The data set covers 7 nitrogen-doped crystals that contain oxygen. Their maximum atomic spin moment and gap between filled and empty levels are computed values, from HSE06@PBE calculations run in GPAW. Structures were taken as relaxed with PBE prior to the calculations reported here.

| crystal | crystal structure | defect | max. spin moment of an atom (μB) | gap between filled and empty levels (eV) |
|---|---|---|---|---|
| AlGa3O6 | Cm | N-doped, cell of 30 atoms | 0.30 | 3.45 |
| SiGeO4 | C222_1 | N-doped, cell of 24 atoms | 0.30 | 3.05 |
| Al2P3H3O9 | P6_3/m | N-doped, cell of 34 atoms | 0.28 | 2.87 |
| SnSiO4 | P2_1 | N-doped, cell of 24 atoms | 0.29 | 2.87 |
| GeO2 | rutile | N-doped, cell of 24 atoms | 0.30 | 2.79 |
| Li2TaNbO6 | R3 | N-doped, cell of 40 atoms | 0.26 | 2.35 |
| Nb2O5 | Pbam | N-doped, cell of 28 atoms | 0.24 | 1.93 |

There is a broad tendency for a larger gap between filled and empty levels to go with a larger maximum atomic spin moment. One counter-example is N-doped Al2P3H3O9, whose gap between filled and empty levels of 2.87 eV is larger than the 2.79 eV of N-doped GeO2. Even so, its maximum atomic spin moment is smaller, at 0.28 μB compared with 0.30 μB.